# Minimum direct gaps for a set of crystals that contain phosphorus

This table gives the minimum direct gaps for 15 crystals that contain phosphorus. The values come from calculations with PBEsol+D3, done in GPAW. The geometry of each crystal was relaxed beforehand, using r2SCAN. The mean atomic mass follows directly from the formula. No calculation is needed for it.

| crystal | mean atomic mass (u) | minimum direct gap (eV) |
|---|---|---|
| Zn3P2 (Ia-3) | 52 | 0.3 |
| Al2SbP (R3m) | 52 | 0.4 |
| Mg3Si2GeP6 (C2) | 32 | 0.4 |
| AlIn3AsP3 (P3m1) | 67 | 0.5 |
| GaInP2 (P3m1) | 62 | 0.6 |
| AlGaIn4P6 (Cm) | 62 | 0.9 |
| AlGa4As4P (Imm2) | 64 | 0.9 |
| Al3GaAsP3 (Pmm2) | 40 | 1.4 |
| Al3InP4 (P-4m2) | 40 | 1.5 |
| Al3InAsP3 (Pmm2) | 45 | 1.5 |
| AlGa2P3 (Cm) | 43 | 1.7 |
| Zn2PHS5 (P-1) | 36 | 2.2 |
| AlP (wurtzite) | 29 | 2.3 |
| AlP (zinc blende) | 29 | 3.1 |
| Zn2PHO5 (P-1) | 27 | 3.4 |

In most cases, a higher mean atomic mass goes with a smaller minimum direct gap. Al3InAsP3 does not fit the pattern when set beside Mg3Si2GeP6. Its mean atomic mass is higher (45 u against 32 u). Its minimum direct gap is larger (1.5 eV against 0.4 eV). At the top of the range in minimum direct gap stands Zn2PHO5, with 3.4 eV. At the bottom stands Zn3P2, with 0.3 eV.